**Results for crystals that contain lead: formation energy, Debye temperature, shear modulus and mean nearest-neighbour distance**

The following table holds results for 17 crystals that contain lead, namely their formation energy, Debye temperature, shear modulus and mean nearest-neighbour distance. These were computed with MACE-MPA-0 in MACE 0.3.16.

| crystal | structure | formation energy (eV/atom) | elastic Debye temperature (K) | shear modulus (GPa) | mean nearest-neighbour distance (Å) |
|---|---|---|---|---|---|
| Ge3PbO8 | C2/m | −1.5134 | 548.55 | 94.86 | 1.9388 |
| CaHf2PbO6 | P4/mmm | −3.0507 | 437.09 | 83.45 | 2.2335 |
| BePbN2 | I-42d | 0.0525 | 419.61 | 70.43 | 1.8985 |
| PbAs2O6 | P-31m | −1.4452 | 405.06 | 52.52 | 1.9539 |
| PbSbAsO6 | P312 | −1.5166 | 370.26 | 47.20 | 1.9760 |
| ScPbO3 | cubic perovskite | −2.1312 | 345.25 | 43.94 | 2.2395 |
| Zr2SiPb | Pmn2_1 | −0.3851 | 275.10 | 42.94 | 2.7510 |
| K2Si2Pb2O7 | P-3 | −2.2734 | 267.99 | 21.25 | 1.9199 |
| Si5Sn2Pb | Cmm2 | 0.2137 | 226.61 | 18.78 | 2.4955 |
| Sn3PbS4 | R-3m | −0.4358 | 223.56 | 21.87 | 2.9365 |
| CdPb3S4 | Pm-3m | −0.4894 | 210.70 | 24.37 | 2.9544 |
| CdPb2Se2S | Immm | −0.5313 | 187.48 | 20.94 | 2.8787 |
| Pb5Se4S | I4/mmm | −0.5671 | 181.19 | 22.11 | 3.0616 |
| Cd2Pb3SeS4 | R3m | −0.5198 | 181.14 | 17.52 | 2.8680 |
| Pb6Se5S | C2/m | −0.5699 | 180.15 | 21.96 | 3.0643 |
| LaPb3 | Cu3Au type | −0.4530 | 146.72 | 19.54 | 3.5057 |
| SiPb3 | R3m | 0.3874 | 90.22 | 5.83 | 2.7761 |

Looking at the shear modulus column, Ge3PbO8 comes out on top with 94.86 GPa and SiPb3 at the bottom with 5.83 GPa. The Debye temperature mostly follows the shear modulus, so that a higher shear modulus tends to come with a higher Debye temperature.

This does not hold for Pb6Se5S and Si5Sn2Pb. Although Pb6Se5S has the higher shear modulus of the two (21.96 GPa against 18.78 GPa), its Debye temperature is lower, at 180.15 K against 226.61 K. If only the 6 crystals that contain oxygen are considered, the mean shear modulus is 57.20 GPa. The remaining crystals give a mean of 26.03 GPa.